For 14 crystals that contain lead, the band gaps were calculated in VASP 6.6.1 at the HSE06 level and are listed below. The crystal structures had been relaxed with rev-vdW-DF2 before these calculations. Mean atomic mass in the table comes from the chemical formula, not from the calculations.

```
crystal,structure,band gap (eV),mean atomic mass (u)
PbSe,CsCl type,0.00,143
SnPb3Br8,P-6m2,3.12,115
PbO,P4/nmm,1.99,112
TaPb3PO8,R3m,3.95,74
InPbH2N,P-6m2,0.00,68
V2PbO6,C2/m,3.30,45
SnPbO2,P4mm,1.23,89
PbBi2Se4,R-3m,0.79,134
PbTe,rock salt,1.18,167
Pb2TeSe,P4/mmm,0.58,155
BePbTeS,R3m,0.00,94
Pb2SeS,P4mm,0.72,131
Pb4TeSe3,P4mm,0.68,149
CdPbSeS,Amm2,0.00,108
```

Of the crystals in the table, 4 contain oxygen. Their mean band gap is 2.62 eV, compared with 0.71 eV for the remainder. In this set, knowing the mean atomic mass of a crystal says little about its band gap.